## Computed maximum atomic spin moment and gap between filled and empty levels for mercury-doped crystals

This table covers 18 mercury-doped crystals. The maximum atomic spin moment and gap between filled and empty levels shown for each were computed with HSE06, and the runs were done in VASP. The structures used here come from an earlier relaxation with r2SCAN.

```json
[
  {"crystal": "Ga4CdO7", "crystal structure": "C2/c", "defect": "Hg-doped, cell of 24 atoms", "max. spin moment of an atom (μB)": 0.546, "gap between filled and empty levels (eV)": 1.44},
  {"crystal": "NaIO2F2", "crystal structure": "Cmcm", "defect": "Hg-doped, cell of 24 atoms", "max. spin moment of an atom (μB)": 0.486, "gap between filled and empty levels (eV)": 1.20},
  {"crystal": "In2Si2O7", "crystal structure": "C2/m", "defect": "Hg-doped, cell of 33 atoms", "max. spin moment of an atom (μB)": 0.190, "gap between filled and empty levels (eV)": 1.08},
  {"crystal": "CaTaAlO5", "crystal structure": "C2/c", "defect": "Hg-doped, cell of 32 atoms", "max. spin moment of an atom (μB)": 0.318, "gap between filled and empty levels (eV)": 0.95},
  {"crystal": "LiNbO3", "crystal structure": "R-3", "defect": "Hg-doped, cell of 40 atoms", "max. spin moment of an atom (μB)": 0.386, "gap between filled and empty levels (eV)": 0.80},
  {"crystal": "LaAlO3", "crystal structure": "R-3c", "defect": "Hg-doped, cell of 70 atoms", "max. spin moment of an atom (μB)": 0.247, "gap between filled and empty levels (eV)": 0.76},
  {"crystal": "Al2O3", "crystal structure": "R-3c", "defect": "Hg-doped, cell of 70 atoms", "max. spin moment of an atom (μB)": 0.204, "gap between filled and empty levels (eV)": 0.65},
  {"crystal": "Ga3InSe4", "crystal structure": "–", "defect": "Hg-doped, sheet, cell of 32 atoms", "max. spin moment of an atom (μB)": 0.112, "gap between filled and empty levels (eV)": 0.59},
  {"crystal": "AlIn2N3", "crystal structure": "P3m1", "defect": "Hg-doped, cell of 24 atoms", "max. spin moment of an atom (μB)": 0.444, "gap between filled and empty levels (eV)": 0.45},
  {"crystal": "MgInAg2F7", "crystal structure": "Imma", "defect": "Hg-doped, cell of 44 atoms", "max. spin moment of an atom (μB)": 0.537, "gap between filled and empty levels (eV)": 0.19},
  {"crystal": "LaGaO3", "crystal structure": "R-3c", "defect": "Hg-doped, cell of 30 atoms", "max. spin moment of an atom (μB)": 0.187, "gap between filled and empty levels (eV)": 0.02},
  {"crystal": "InGaZnO4", "crystal structure": "R3m", "defect": "Hg-doped, cell of 28 atoms", "max. spin moment of an atom (μB)": 0.161, "gap between filled and empty levels (eV)": 0.00},
  {"crystal": "ScAlN2", "crystal structure": "R-3m", "defect": "Hg-doped, cell of 32 atoms", "max. spin moment of an atom (μB)": 0.121, "gap between filled and empty levels (eV)": 0.00},
  {"crystal": "Sc3AlN4", "crystal structure": "R-3m", "defect": "Hg-doped, cell of 32 atoms", "max. spin moment of an atom (μB)": 0.107, "gap between filled and empty levels (eV)": 0.00},
  {"crystal": "AlAgO2", "crystal structure": "R-3m", "defect": "Hg-doped, cell of 28 atoms", "max. spin moment of an atom (μB)": 0.127, "gap between filled and empty levels (eV)": 0.00},
  {"crystal": "AlAgS2", "crystal structure": "I-42d", "defect": "Hg-doped, cell of 32 atoms", "max. spin moment of an atom (μB)": 0.113, "gap between filled and empty levels (eV)": 0.00},
  {"crystal": "SrAlGaS4", "crystal structure": "P4/nbm", "defect": "Hg-doped, cell of 28 atoms", "max. spin moment of an atom (μB)": 0.129, "gap between filled and empty levels (eV)": 0.00},
  {"crystal": "GaInO3", "crystal structure": "P6_3/mmc", "defect": "Hg-doped, cell of 40 atoms", "max. spin moment of an atom (μB)": 0.151, "gap between filled and empty levels (eV)": 0.00}
]
```

A similar maximum atomic spin moment does not mean a similar gap between filled and empty levels. For Hg-doped Ga4CdO7 and Hg-doped MgInAg2F7 the maximum atomic spin moment is 0.546 μB and 0.537 μB, but the gap between filled and empty levels is 1.44 eV and 0.19 eV. On the whole, a larger maximum atomic spin moment goes with a larger gap between filled and empty levels, but not in every case. Compare Hg-doped MgInAg2F7 and Hg-doped In2Si2O7. The maximum atomic spin moment is larger for Hg-doped MgInAg2F7 (0.537 μB against 0.190 μB), but the gap between filled and empty levels of Hg-doped MgInAg2F7 is smaller (0.19 eV against 1.08 eV), contrary to the trend. Taking only the 3 crystals that contain silver, the mean gap between filled and empty levels is 0.06 eV. The remaining crystals average 0.53 eV.